Calculations with PBEsol in the unnamed code gave the elastic constant C13, minimum optical phonon frequency and elastic constant C11 of the 7 crystals of three elements listed here.

| crystal | C13 (GPa) | min. optical phonon at Γ (cm⁻¹) | C11 (GPa) |
|---|---|---|---|
| Ta4SiC3 (P6_3/mmc) | 207.8 | 51.65 | 453.0 |
| BeSeO4 (I-4) | 25.4 | 166.94 | 69.8 |
| Ba3Ta2O8 (R-3m) | 64.4 | -61.28 | 96.6 |
| NaSbTe2 (P3m1) | 5.0 | 39.12 | 34.7 |
| Cu2AgRh (P4/mmm) | 168.2 | 36.97 | 306.5 |
| Ta2Al5Pt (P4/mmm) | 100.0 | 66.86 | 228.5 |
| Ti2TaBi (P4/mmm) | 82.0 | 102.09 | 213.3 |

The highest minimum optical phonon frequency was found for BeSeO4, at 166.94 cm⁻¹. The lowest minimum optical phonon frequency belonged to Ba3Ta2O8, at -61.28 cm⁻¹. Comparing elastic constant C13 with minimum optical phonon frequency for these crystals gave no clear tendency in either direction.

For the phonon frequencies below, imaginary modes were recorded with a negative sign. The presence of such a mode showed that the structure did not correspond to a stable form.